Calculated band gaps for 8 crystals that contain oxygen follow. Method: LDA, program: GPAW. Structures were relaxed beforehand with PBE+D3(BJ). Atomic masses were taken from the formulas. They are not calculation output.

```
crystal       structure  mean atomic mass (u)  band gap (eV)
MgI2O6               P3                  41.6          2.607
MgZnO2             Pmma                  30.4          1.485
CaTiCl2O2          Pmm2                  31.8          1.383
CdPb3O4            P4mm                  99.8          1.262
AlGaAg2Se2O2         Pm                  62.8          0.000
LiNbO2             P3m1                  33.0          0.000
AgPO2              P4mm                  42.7          0.000
ZnAl2GeO6         P-3m1                  28.8          0.000
```

No clear link between band gap and mean atomic mass appears in these data.